**Calculated formation energy and net spin moment per atom of crystals of space group Pm**

Using VASP 6.6.1 with PBE, the formation energy and net spin moment per atom were calculated for 15 crystals of space group Pm, and the results are gathered in the table. The mean atomic mass is not a calculated result but follows directly from the chemical formula.

| crystal | formation energy (eV/atom) | net moment per atom (μB) | mean atomic mass (u) |
|---|---|---|---|
| NbV2MoO8 | -2.31 | 0.33 | 34.9 |
| MnZnCo2F8 | -2.03 | 0.92 | 32.5 |
| CdNi3Ge4O8 | -0.80 | 0.37 | 44.2 |
| ZrNbNi2Ge2 | -0.59 | 0.00 | 74.5 |
| TaVS5 | -0.50 | 0.03 | 56.0 |
| Zr18FeCo4Si4 | -0.42 | 0.04 | 75.8 |
| CoRuSiGe | -0.34 | 0.13 | 65.2 |
| Ca4In5Ni19 | -0.17 | 0.10 | 66.1 |
| Fe2CoNiPt3Rh | -0.15 | 1.24 | 114.7 |
| AlCoCu | -0.11 | 0.20 | 49.8 |
| Mn2In3Rh2Sb | -0.07 | 0.00 | 97.7 |
| AlNi2Cu3 | -0.06 | 0.09 | 55.8 |
| MnCoBiSb3 | -0.02 | 0.36 | 114.7 |
| CoIr | 0.05 | 0.86 | 125.6 |
| In4Co3Ni3AgPd | 0.10 | 0.35 | 85.5 |

On average, the net spin moment per atom comes to 0.51 μB for the 8 crystals that contain cobalt and to 0.13 μB for the others. No obvious connection between the net spin moment per atom and the formation energy emerges from these values.